Below are maximum gap near the Fermi level and maximum atomic spin moment of 13 point defects in crystals that contain silicon. All values come from PBE0 calculations in VASP. The calculations use structures relaxed with PBE.

```
crystal	crystal structure	defect	max. gap near the Fermi level (eV)	max. spin moment of an atom (μB)
Si5Ge7	Cm	Si vacancy (site 4 of 5), cell of 35 atoms	0.273	0.000
Si3Sn	P3m1	P-doped, cell of 36 atoms	0.637	0.062
Si	I-43m	Al-doped, cell of 46 atoms	1.386	0.048
TiSiC2	R3m	Nb-doped, cell of 28 atoms	1.901	0.121
SiC	zinc blende	Ga-doped, cell of 32 atoms	2.070	0.073
Si3Ge3N8	Pm	Ge vacancy (site 1 of 3), cell of 27 atoms	2.071	0.725
Si3SnC4	P3m1	Sc-doped, +1.5% biaxial strain in the (0001) plane, cell of 32 atoms	2.127	0.135
Si3N4	I-43d	Si vacancy, cell of 27 atoms	3.085	0.527
TiSiO4	Cmmm	V-doped, cell of 24 atoms	3.399	0.939
Hf2SiGeO8	I-4	Ta-doped, cell of 24 atoms	3.648	0.770
ZrSiO4	I-4m2	Ta-doped, −3.6% biaxial strain in the (001) plane, cell of 30 atoms	3.680	0.668
SiC2N4	Pn-3m	Al-doped, cell of 28 atoms	4.050	0.211
Si2GeO6	C2	25% Al	4.958	0.249
```

The maximum atomic spin moment and the maximum gap near the Fermi level largely follow each other: a larger maximum atomic spin moment usually comes with a larger maximum gap near the Fermi level. The Ge vacancy in Si3Ge3N8 departs from this. Its maximum atomic spin moment is larger than that of Al-doped SiC2N4 (0.725 μB against 0.211 μB), yet its maximum gap near the Fermi level is smaller (2.071 eV against 4.050 eV). The maximum gap near the Fermi level is largest for Si2GeO6 with 25% Al, at 4.958 eV, and smallest for the Si vacancy in Si5Ge7, at 0.273 eV.